We calculated the minimum direct gaps of 7 crystals that contain zinc with r2SCAN. The calculations were run in VASP. The results are in the table. Before these calculations, the structures had been relaxed with a different method, PBEsol. The column with the mean atomic mass needs no calculation. The formula is enough to find it.

| crystal | mean atomic mass (u) | minimum direct gap (eV) |
|---|---|---|
| MgZnSi2O6 (Cm) | 24 | 4.18 |
| Mg3ZnO4 (Cmmm) | 25 | 4.18 |
| ZnBeS2 (P-6m2) | 35 | 2.68 |
| Zn3In2O6 (R3m) | 47 | 1.03 |
| Zn2CdO3 (I-4m2) | 49 | 0.54 |
| La2ZnPbO6 (P4/mmm) | 65 | 2.09 |
| MgZnCd2Te4 (P3m1) | 103 | 1.45 |

In most cases, a higher mean atomic mass goes with a smaller minimum direct gap. There may be exceptions. An exception is La2ZnPbO6. Its mean atomic mass is higher than that of Zn3In2O6, at 65 u against 47 u. Its minimum direct gap is larger, though, at 2.09 eV against 1.03 eV.